The formation energy and density of states near the Fermi level of 13 crystals that contain aluminium were computed with rev-vdW-DF2. VASP 6.6.1 was used for all runs, and the table shows the results.

| crystal | structure | formation energy (eV/atom) | DOS within 0.2 eV of the Fermi level (states/eV per atom) |
|---|---|---|---|
| AlPN2 | Pmma | -0.217 | 0.254 |
| Al3W | I4/mmm | -0.102 | 0.673 |
| LaAl3Pd | I4mm | -0.730 | 0.497 |
| YAlB2N4 | P-6m2 | 0.338 | 0.253 |
| Al3AsSeS2 | Cm | -0.423 | 0.405 |
| AlPt3Pb2I2 | Imm2 | -0.230 | 0.391 |
| Lu2AlAuSe5 | P3m1 | -1.078 | 0.162 |
| Y2AlAuSe5 | P3m1 | -1.107 | 0.141 |
| TaAlSe4 | P-6m2 | -0.586 | 0.901 |
| AlPSe3 | R-3 | -0.338 | 0.550 |
| Al2CuGeS5 | P3m1 | -0.760 | 0.353 |
| AlB3Sb2N2 | Pmm2 | 0.316 | 0.109 |
| Al3SbSeS2 | Cm | -0.390 | 0.410 |

Of all crystals in the table, YAlB2N4 has the highest formation energy and Y2AlAuSe5 the lowest. The density of states near the Fermi level does not follow the formation energy in any clear way here. The 3 crystals that contain nitrogen have a mean formation energy of 0.146 eV/atom. The others have a mean of -0.574 eV/atom.

These calculations do not show whether all of these crystals can be made. Some exist only on paper.